# Crystals with the rock-salt structure: band gaps

The following table gathers calculated band gaps for 8 crystals with the rock-salt structure. The calculations were performed in GPAW 26.7.0 at the HSE06@PBE level. The geometries used here are those obtained from an earlier relaxation with r2SCAN. The mean atomic mass is not a result of the calculations but follows directly from the chemical formula.

```
crystal  band gap (eV)  mean atomic mass (u)
LiF              11.62                  13.0
RbF               7.77                  52.2
LiCl              7.76                  21.2
LiBr              6.19                  43.4
RbBr              5.38                  82.7
LiI               5.25                  66.9
BaSe              2.81                 108.2
SnSe              0.00                  98.8
```

Taken as a whole, the table shows the band gap decreasing as the mean atomic mass increases, albeit not in every case. Compare RbF with LiCl: the mean atomic mass is higher for RbF (52.2 u, against 21.2 u), whereas the band gap is larger (7.77 eV, against 7.76 eV). Those crystals that contain lithium, 4 in number, average 7.71 eV in band gap, whereas the rest average 3.99 eV.